Computed band gaps of selected crystals of space group Amm2

The band gaps of 10 crystals of space group Amm2 were calculated with rSCAN, using GPAW 26.7.0, and are collected in the table. Geometries were taken from a prior relaxation with r2SCAN. The mean atomic mass requires no calculation, since it is fixed by the chemical formula.

\begin{tabular}{lrr}
\hline
crystal & mean atomic mass (u) & band gap (eV) \\
\hline
TaNbMoP3 & 77.12 & 0.00 \\
CaLaAuSi3 & 76.70 & 0.00 \\
Ba3SrHf2O8 & 70.33 & 4.06 \\
ScNbPb2O6 & 64.83 & 3.10 \\
Ba3SrZr2O8 & 57.86 & 3.67 \\
Ba3SrTi2O8 & 51.67 & 2.26 \\
HfTi3Si8 & 45.56 & 0.00 \\
Si7Sn & 39.41 & 0.39 \\
Ti3VSi8 & 34.94 & 0.00 \\
Si7C & 26.08 & 0.00 \\
\hline
\end{tabular}

For Ba3SrTi2O8 2.26 eV, Ba3SrZr2O8 3.67 eV, Ba3SrHf2O8 4.06 eV, which differ only in one element taken down a group, the band gap grows steadily. Sorting the crystals by band gap does not produce any clear ordering in mean atomic mass.

It should be kept in mind that such calculations do not show whether every crystal listed can be made. Some have so far been described only on paper.